Given below: formation energy, lattice parameter c and volume per atom of 8 crystals of space group Cm. All values were calculated with WC, using GPAW.

| crystal | formation energy (eV/atom) | c (Å) | volume per atom (Å³) |
|---|---|---|---|
| GaIn3Sb2As2 | −0.14 | 7.59 | 29.7 |
| AlGa3Te2S4 | −0.64 | 7.06 | 25.3 |
| Al3GaTe2S4 | −0.79 | 7.04 | 25.0 |
| GeC | 0.76 | 6.91 | 12.4 |
| Al3As2P | −0.50 | 6.87 | 22.1 |
| KPTeH2O3 | −1.39 | 6.46 | 16.5 |
| KPH2SeO3 | −1.49 | 6.11 | 15.0 |
| KPH2SO3 | −1.55 | 5.97 | 14.4 |

Lattice parameter c and formation energy mostly rise together: a larger lattice parameter c usually means a higher formation energy. This does not hold for AlGa3Te2S4 and GeC. The lattice parameter c of AlGa3Te2S4, 7.06 Å, exceeds the 6.91 Å of GeC, but the formation energy of AlGa3Te2S4 is lower: −0.64 eV/atom against 0.76 eV/atom. GeC has the highest formation energy in the table, 0.76 eV/atom, and KPH2SO3 the lowest, −1.55 eV/atom.